Using UPET 0.3.1 at the PET-OMat-S level, we calculated the bulk modulus, Poisson's ratio and mean nearest-neighbour distance of 11 crystals that contain nitrogen. The values are listed below.

\begin{tabular}{lrrrr}
\hline
crystal & structure & bulk modulus (GPa) & Poisson's ratio & mean nearest-neighbour distance (Å) \\
\hline
TiNbRuN3 & P3m1 & 248 & 0.347 & 2.10 \\
AlIn7AsN7 & Pm & 107 & 0.315 & 2.14 \\
TiNb4CN4 & R3m & 273 & 0.314 & 2.19 \\
Y3AlInN5 & R3m & 162 & 0.306 & 2.34 \\
Ta6CN2 & P-31c & 283 & 0.306 & 2.17 \\
Sc3Al3Ga2In3BN12 & P3 & 153 & 0.301 & 1.92 \\
ScAl2GaN4 & Pm & 167 & 0.289 & 1.93 \\
ZrHf4N5 & I4/mmm & 252 & 0.274 & 2.26 \\
YInN2 & Cm & 150 & 0.267 & 2.36 \\
AlGaAsN & Pm & 74 & 0.254 & 2.08 \\
TaVN2 & P-6m2 & 321 & 0.217 & 2.14 \\
\hline
\end{tabular}

At the top of the range for mean nearest-neighbour distance is YInN2, with 2.36 Å. At the bottom is Sc3Al3Ga2In3BN12, with 1.92 Å. In this table there is no clear relation between the bulk modulus and the mean nearest-neighbour distance.